Below are the lattice parameter a and density for 9 crystals of space group Pmn2_1 that contain carbon. All values were calculated with PBE using GPAW 26.7.0.

| crystal | a (Å) | density (g/cm³) |
|---|---|---|
| TiCO4 | 2.6499 | 2.5 |
| Co2CS | 2.7638 | 6.0 |
| Ir2B3C | 2.7982 | 11.7 |
| Ru2B3C | 2.8035 | 7.7 |
| Os2B3C | 2.8442 | 13.0 |
| VWC | 2.9603 | 11.6 |
| Ti2SiC | 2.9815 | 4.6 |
| Ru2TeC | 3.0433 | 9.1 |
| Si2GeC | 3.4420 | 3.8 |

Of all the crystals listed, Si2GeC has the largest lattice parameter a (3.4420 Å) and TiCO4 the smallest (2.6499 Å). No clear connection between density and lattice parameter a appears among the crystals listed.